Table of formation energy, lattice parameter c and volume per atom for crystals of space group Pmc2_1 that contain nitrogen

For 11 crystals of space group Pmc2_1 that contain nitrogen, the formation energy, lattice parameter c and volume per atom were calculated with PET-OMat-S using UPET, and the results are collected in the table below. Unlike the other columns, the mean atomic mass requires no calculation, as it is fixed by the formula.

```
crystal    mean atomic mass (u)  formation energy (eV/atom)  c (Å)  volume per atom (Å³)
AlGaSbN                   58.12                     -0.2211   6.49                 18.64
HfTiPb2N4                 87.10                     -0.6959   5.45                 17.30
AlGaAsN                   46.41                     -0.4508   5.87                 16.56
Ga2PN                     46.11                     -0.3059   5.81                 15.90
AlGaPN                    35.42                     -0.5704   5.75                 15.40
YGaN2                     46.66                     -0.9616   5.28                 14.76
TaNbN2                    75.47                     -0.7911   5.71                 13.21
ScGaN2                    35.67                     -1.0625   5.21                 13.13
InAlN2                    42.45                     -0.6760   5.42                 13.09
Ta2NbN3                   82.80                     -1.1423   5.24                 11.65
ZrHfNb2N4                 63.94                     -1.4108   5.32                 11.36
```

On the whole, the lattice parameter c tends to rise with the formation energy. The tendency does not hold for ScGaN2 and ZrHfNb2N4. The formation energy is -1.0625 eV/atom for ScGaN2 and -1.4108 eV/atom for ZrHfNb2N4, while the lattice parameter c is 5.21 Å and 5.32 Å respectively, so the lattice parameter c of ScGaN2 is smaller. Averaged over the 4 crystals that contain aluminium, the lattice parameter c is 5.88 Å. The remaining crystals average 5.43 Å. In terms of lattice parameter c, the extremes are AlGaSbN (6.49 Å) and ScGaN2 (5.21 Å).